**Bulk modulus, Debye temperature, density and longitudinal speed of sound of crystals of the CsCl type**

The bulk modulus, Debye temperature, density and longitudinal speed of sound listed here for 13 crystals of the CsCl type are calculated values. We obtained them with r2SCAN in GPAW.

```
crystal,bulk modulus (GPa),elastic Debye temperature (K),density (g/cm³),longitudinal speed of sound (km/s)
VRu,265.1,419,9.27,6.3
AlRu,221.1,534,7.95,6.9
TaFe,204.5,338,13.57,4.8
ZrRu,192.1,395,9.22,5.8
AlNi,178.8,539,6.04,6.9
GaPd,157.6,238,10.04,4.4
ScRu,150.6,361,7.42,5.5
ScCo,128.9,465,5.77,6.2
LiPt,122.3,273,13.20,3.8
ScAg,89.4,293,6.36,4.6
ScCd,73.9,296,5.99,4.5
YAg,72.0,245,6.85,4.1
LaAg,55.2,178,7.36,3.3
```

As a rule, the longitudinal speed of sound is higher where the bulk modulus is higher. This is a tendency, not a strict law. TaFe and ScCo go against this tendency. TaFe has the higher bulk modulus of the two (204.5 GPa against 128.9 GPa), yet its longitudinal speed of sound (4.8 km/s) is lower than that of ScCo (6.2 km/s). Compare GaPd with ScAg as well: GaPd has the higher bulk modulus of the two, 157.6 GPa against 89.4 GPa, and still its longitudinal speed of sound, 4.4 km/s, is lower than the 4.6 km/s found for ScAg.